Values of ionisation energy and minimum direct gap in films that contain gallium

The ionisation energy and minimum direct gap of 12 films that contain gallium are given in the table. All of them were obtained from calculations with LDA in GPAW 26.7.0. The crystal structures themselves had been relaxed beforehand with a different method, PBEsol.

| crystal | crystal structure | film | ionisation energy (eV) | minimum direct gap (eV) |
|---|---|---|---|---|
| Al2GaAs2P(11-20) | P3m1 | 5.9 Å | 5.556 | 0.4 |
| Ga2HgSe2(010) | C2/m | 9.3 Å | 5.097 | 0.7 |
| Ga3InSb2AsP(010) | Cm | 10.5 Å | 4.889 | 0.8 |
| GaSb(110) | – | 9 Å, Sb at the surface | 4.735 | 0.9 |
| Ga3AsP2(010) | Cm | 17.5 Å | 5.321 | 1.2 |
| GaAgTe2(110) | I-42d | 8.9 Å | 5.376 | 1.2 |
| Ga2InP3(010) | Imm2 | 11.8 Å | 5.394 | 1.4 |
| GaTlAsP(11-20) | P3m1 | 4.1 Å | 5.492 | 1.7 |
| GaN(110) | zinc blende | 4.8 Å | 5.895 | 1.8 |
| LiGaO2(100) | Pna2_1 | 8.1 Å | 6.070 | 2.0 |
| GaNO4(100) | I-4 | 6.8 Å | 7.428 | 2.5 |
| AgGaS2(110) | I-42d | 4.0 Å | 6.497 | 2.6 |

The minimum direct gap is largest for AgGaS2(110) (2.6 eV) and smallest for Al2GaAs2P(11-20) (0.4 eV). The ionisation energy and the minimum direct gap mostly move together in this table, with a higher ionisation energy usually meaning a larger minimum direct gap. Compare Al2GaAs2P(11-20) with Ga3AsP2(010): the ionisation energy is 5.556 eV for Al2GaAs2P(11-20) and 5.321 eV for Ga3AsP2(010), so Al2GaAs2P(11-20) has the higher ionisation energy. Even so, its minimum direct gap of 0.4 eV is smaller than the 1.2 eV of Ga3AsP2(010). The same kind of exception shows up for Ga2HgSe2(010) and GaSb(110). Going by ionisation energy, Ga2HgSe2(010) is ahead with 5.097 eV to 4.735 eV, and still its minimum direct gap of 0.7 eV is smaller than the 0.9 eV we get for GaSb(110).